Calculated effective hole mass, effective electron mass and minimum direct gap for crystals that contain germanium

Below are 12 crystals that contain germanium with their effective hole mass, effective electron mass and minimum direct gap, each calculated with PBE using CP2K 2026.2. The structures were relaxed beforehand with PBEsol.

| crystal | structure | hole mass (mₑ) | electron mass (mₑ) | minimum direct gap (eV) |
|---|---|---|---|---|
| Ca3GeSe4 | Pm-3m | 0.1 | 0.12 | 0.763 |
| ZnCdGeSnO6 | R3 | 2.6 | 0.18 | 1.642 |
| SiGeSn2O8 | Cmm2 | 1.6 | 0.22 | 1.320 |
| MgGeN2 | Pna2_1 | 0.6 | 0.25 | 2.861 |
| Zr2GeSnO8 | Pmm2 | 1.4 | 0.29 | 0.981 |
| Zr3GeO8 | P-4m2 | 1.2 | 0.35 | 1.068 |
| ZrHfSi2Ge4O16 | C2/m | 1.7 | 0.38 | 1.683 |
| HfGeO4 | P2_12_12 | 1.6 | 0.45 | 3.131 |
| NbGe2SbO6 | Amm2 | 0.7 | 0.45 | 1.831 |
| SiGeO4 | P6_3 | 2.1 | 0.54 | 4.466 |
| SiGeO4 | Pc | 2.6 | 0.62 | 4.328 |
| ZrGeO3 | Pnma | 1.5 | 1.26 | 2.227 |

The effective electron mass tends to be larger where the minimum direct gap is larger. ZnCdGeSnO6 runs against this: its minimum direct gap is larger than that of Zr2GeSnO8 (1.642 eV against 0.981 eV), but its effective electron mass is smaller (0.18 mₑ against 0.29 mₑ). The tendency also fails for MgGeN2 and ZrHfSi2Ge4O16. Although the minimum direct gap of MgGeN2 is larger (2.861 eV against 1.683 eV), its effective electron mass is smaller (0.25 mₑ against 0.38 mₑ for ZrHfSi2Ge4O16).